Calculated gap between filled and empty levels and maximum shift of a host atom of point defects in crystals that contain cadmium

This table gives gap between filled and empty levels and maximum shift of a host atom for 8 point defects in crystals that contain cadmium. None of these values are measured. They come from PBEsol calculations carried out in the unnamed plane-wave code.

```
crystal	crystal structure	defect	gap between filled and empty levels (eV)	max. shift of a host atom (Å)
Zn2CdHg3Se3S3	P31m	Hg-on-Se antisite, cell of 36 atoms	0.11	0.959
Cd2PCl	R3m	Cd-on-P antisite, cell of 28 atoms	0.00	0.919
CaCdBi4O12	Pm	Bi vacancy (site 1 of 2), cell of 35 atoms	0.02	0.852
In2CdTe4	I-4	Cd interstitial, cell of 36 atoms	0.00	0.390
Mg2ZnCdO4	Pmm2	O vacancy (site 2 of 4), cell of 31 atoms	1.90	0.335
CdAg2GeTe4	I-4	Ag vacancy (site 1 of 2), cell of 31 atoms	0.00	0.321
Cd2SnS3	P-3m1	S vacancy (next to 3 Cd and 3 Sn), cell of 23 atoms	0.00	0.213
ZnCd2Hg2S5	Cm	Cd-on-Hg antisite (site 1 of 2), cell of 50 atoms	0.49	0.025
```

We see no clear trend connecting the gap between filled and empty levels to the maximum shift of a host atom here. Of the crystals in the table, 3 contain zinc. Their mean gap between filled and empty levels is 0.83 eV, while the others average 0.00 eV.